The elastic constant C13, maximum zone-centre phonon frequency without LO shift, elastic constant C33 and elastic constant C12 shown here were obtained from PET-OMat-S calculations in UPET 0.3.1 for 10 crystals of three elements.

```
crystal   structure  C13 (GPa)  max. phonon at Γ, no LO shift (cm⁻¹)  C33 (GPa)  C12 (GPa)
Al2Ni3P        R-3m        102                                471.28     339.57     119.67
Mn2FeTe3        R32         16                                172.54      48.65      24.43
BaCuGe3        I4mm         40                                193.58      87.72      52.97
CoNi2Sn6     I4/mmm         50                                183.90     135.96      71.37
VSiC2           R3m        111                                754.46     380.15     120.39
BaMoS3     P6_3/mmc         26                                355.09     126.13      34.79
AlCoCu2        P4mm        131                                324.80     191.90     155.14
ScReC2     P6_3/mmc        142                                773.23     481.81     176.10
HfSi2C3        P3m1         72                                839.61     411.56      92.26
Si5SnC6        P31m         52                                847.47     469.79      98.94
```

Crystals with a higher elastic constant C12 tended to have a higher elastic constant C13 as well. Si5SnC6 and HfSi2C3 went against this. With 98.94 GPa, Si5SnC6 had a higher elastic constant C12 than HfSi2C3, which had 92.26 GPa. Even so, the elastic constant C13 of Si5SnC6, 52 GPa, was lower than that of HfSi2C3, 72 GPa. The highest elastic constant C13 in the table was found for ScReC2, at 142 GPa, while the lowest elastic constant C13 was that of Mn2FeTe3, at 16 GPa.